The table lists density and mean nearest-neighbour distance for 10 crystals that contain copper, calculated with PBE in VASP. The mean atomic mass follows directly from the formula of each crystal and is not a result of the calculations.

<table>
<tr><th>crystal</th><th>structure</th><th>density (g/cm³)</th><th>mean nearest-neighbour distance (Å)</th><th>mean atomic mass (u)</th></tr>
<tr><td>Cu2SiSnO4</td><td>P-3m1</td><td>5.33</td><td>1.946</td><td>42</td></tr>
<tr><td>ZnCo4CuS8</td><td>F-43m</td><td>4.73</td><td>2.266</td><td>44</td></tr>
<tr><td>SrScCuS3</td><td>Cmcm</td><td>3.98</td><td>2.475</td><td>49</td></tr>
<tr><td>RbGaCuN2</td><td>P-4m2</td><td>4.55</td><td>2.243</td><td>49</td></tr>
<tr><td>Cu2PbO2</td><td>C2/c</td><td>7.71</td><td>1.955</td><td>73</td></tr>
<tr><td>AlCu2Ag2</td><td>R3m</td><td>8.08</td><td>2.643</td><td>74</td></tr>
<tr><td>Ni3Cu3Sn2</td><td>Pm</td><td>9.16</td><td>2.586</td><td>76</td></tr>
<tr><td>NiCu6Pt</td><td>Fm-3m</td><td>10.64</td><td>2.597</td><td>79</td></tr>
<tr><td>InCu2Ag3</td><td>P-6m2</td><td>9.19</td><td>2.768</td><td>94</td></tr>
<tr><td>CuW</td><td>P4/nmm</td><td>14.27</td><td>2.599</td><td>124</td></tr>
</table>

A higher mean atomic mass mostly goes with a higher density in this set. Against the trend, SrScCuS3, although its mean atomic mass (49 u) is higher than that of Cu2SiSnO4 (42 u), has a density of 3.98 g/cm³, which is lower than the 5.33 g/cm³ of Cu2SiSnO4. The lower density of SrScCuS3, despite its heavier atoms, follows from the space they occupy. The volume per atom is 20.3 Å³, compared with 13.2 Å³ for Cu2SiSnO4. Of all entries, CuW has the highest density, 14.27 g/cm³, and SrScCuS3 the lowest density, 3.98 g/cm³. As a rule, volumes calculated with PBE are slightly larger than measured, which makes the densities slightly too low.